**On the density, c-axis product of resistivity and mean free path and mean nearest-neighbour distance of crystals that contain titanium**

The table lists density, c-axis product of resistivity and mean free path and mean nearest-neighbour distance for 11 crystals that contain titanium, calculated with PBEsol in VASP 6.6.1. Mean atomic masses come directly from the formulas, not from the calculations.

```
crystal  structure  density (g/cm³)  c-axis product of resistivity and mean free path (×10⁻¹⁶ Ω m²)  mean atomic mass (u)  mean nearest-neighbour distance (Å)
TiS         P4/nmm              4.5                                                            42.7                  40.0                                 2.44
TiNbN         P3m1              6.7                                                            24.1                  51.6                                 2.10
ZrTi         P-3m1              5.9                                                            20.7                  69.5                                 2.90
TiVGe       P4/nmm              6.5                                                            20.3                  57.1                                 2.55
TiTaN         P3m1             10.7                                                            19.0                  80.9                                 2.11
TiTaC2       P-4m2              7.9                                                            12.8                  63.2                                 2.05
TiMoC          R3m              6.9                                                            11.6                  51.9                                 2.09
TiAl2Co        R3m              4.6                                                            11.3                  40.2                                 2.53
TiGa2Ag     P4/mmm              7.9                                                             9.8                  73.8                                 2.77
TiCo3       I4/mmm              8.3                                                             7.3                  56.2                                 2.51
Ti2Ta3      I4/mmm             12.4                                                             6.4                 127.7                                 2.80
```

With 42.7 ×10⁻¹⁶ Ω m², TiS tops the table in c-axis product of resistivity and mean free path. At the bottom is Ti2Ta3, with 6.4 ×10⁻¹⁶ Ω m². Where the density is higher, the c-axis product of resistivity and mean free path is usually smaller. One case against the tendency is TiNbN versus TiAl2Co: density 6.7 g/cm³ against 4.6 g/cm³, but c-axis product of resistivity and mean free path 24.1 ×10⁻¹⁶ Ω m² against 11.3 ×10⁻¹⁶ Ω m², so the c-axis product of resistivity and mean free path of TiNbN is larger.